We calculated density, mean nearest-neighbour distance and formation energy for 13 crystals that contain gallium with PBEsol in GPAW, and the results are collected in the table below.

```
crystal             density (g/cm³)  mean nearest-neighbour distance (Å)  formation energy (eV/atom)
GaN (wurtzite)                 5.88                               1.9717                      -0.531
GaCuTeS (Aem2)                 5.39                               2.3781                      -0.346
Ga3AsP2 (C222)                 4.48                               2.3921                      -0.354
GaAlAs2 (Ima2)                 4.45                               2.4604                      -0.367
Al5GaSb2As4 (P3m1)             4.15                               2.4925                      -0.275
Ga4Sb3P (Pmm2)                 5.32                               2.5153                      -0.160
AlGa2In4As7 (C2)               5.30                               2.5205                      -0.257
Ga3InSb2As2 (Fmm2)             5.52                               2.5488                      -0.171
Ga4Br7 (R-3m)                  4.17                               2.5591                      -0.788
Al2GaSb3 (Imm2)                4.68                               2.6534                      -0.125
GaInSb2 (Ima2)                 5.67                               2.6929                      -0.092
Al2GaIn3Sb6 (P3m1)             5.26                               2.7045                      -0.090
Ga2SbAs (P-6m2)                6.61                               2.7103                      -0.007
```

Sorting by mean nearest-neighbour distance mostly sorts by formation energy as well: crystals with a larger mean nearest-neighbour distance generally show a higher formation energy. The trend breaks for Ga4Br7 and GaCuTeS. With 2.5591 Å against 2.3781 Å, the mean nearest-neighbour distance of Ga4Br7 is larger, while its formation energy of -0.788 eV/atom is lower than the -0.346 eV/atom of GaCuTeS. Look at Ga3InSb2As2 and Ga4Br7: with mean nearest-neighbour distance at 2.5488 Å and 2.5591 Å they are close, yet the formation energy is -0.171 eV/atom for one and -0.788 eV/atom for the other.